Density of states near the Fermi level, work function and surface energy of films with (100) faces

The table below lists the density of states near the Fermi level, work function and surface energy of 7 films with (100) faces, calculated with PBEsol in VASP 6.6.1.

```
crystal          crystal structure   film  DOS within 0.2 eV of the Fermi level (states/eV per atom)  work function (eV)  surface energy (J/m²)
TiMoN(100)                   I-4m2  8.4 Å                                                        0.7                3.80                   2.08
Nb3V(100)                     Pmma  4.8 Å                                                        0.9                3.75                   2.46
CuAuBi(100)                 P4/nmm  4.2 Å                                                        0.5                4.42                   0.82
ScVB2(100)                  Pmn2_1  7.6 Å                                                        0.5                3.63                   2.71
ZrHfC2(100)                 P4/nmm  6.6 Å                                                        0.3                3.22                   3.60
TiGe2(100)                    Fddd  5.0 Å                                                        0.7                4.02                   1.64
NiPd2IrGe2(100)             P4/nmm  7.4 Å                                                        0.5                4.80                   1.59
```

As a rule, the work function tends to be smaller where the surface energy is higher. Against the tendency, the work function of NiPd2IrGe2(100) is larger than that of CuAuBi(100) (4.80 eV against 4.42 eV), even though NiPd2IrGe2(100) has the higher surface energy (1.59 J/m² against 0.82 J/m²). The surface energy ranges from 0.82 J/m² for CuAuBi(100) to 3.60 J/m² for ZrHfC2(100).